Computed minimum direct gap and effective electron mass for crystals of two elements

We worked through 14 crystals of two elements in CP2K, computing the minimum direct gap and effective electron mass of each with PBE, and the results went into the table below. The structures we used had already been relaxed with r2SCAN, a different method from the one used here.

```
crystal  structure  minimum direct gap (eV)  electron mass (mₑ)
ZrO2      fluorite                    3.872               0.792
TiO2      fluorite                    1.838               0.726
SiO2        I4/mmm                    5.425               0.612
SiO2         Fd-3m                    5.451               0.595
SiO2        P6_222                    5.885               0.529
SiO2          Pccn                    5.702               0.525
GeO2          Pccn                    3.301               0.401
WO3           Cmcm                    1.501               0.375
GeO2         Fd-3m                    2.899               0.330
MgS         P6_3mc                    3.303               0.250
ZnS         P6_3mc                    2.146               0.172
SnO2          Pccn                    0.533               0.162
Sn3N4        I-43d                    0.419               0.118
Sn3N4       P6_3/m                    0.278               0.096
```

ZrO2 stood out with the largest effective electron mass of the set, 0.792 mₑ, and Sn3N4 (P6_3/m) with the smallest effective electron mass, 0.096 mₑ. As a tendency rather than a strict rule, the crystals with the larger minimum direct gaps also had the larger effective electron masses. One exception was SiO2 (P6_222) against ZrO2. SiO2 (P6_222) had the larger minimum direct gap (5.885 eV against 3.872 eV), yet its effective electron mass was smaller, 0.529 mₑ against 0.792 mₑ. SiO2 (Pccn) and TiO2 broke the pattern too: SiO2 (Pccn) had the larger minimum direct gap, 5.702 eV against 1.838 eV, yet its effective electron mass was smaller, 0.525 mₑ against 0.726 mₑ.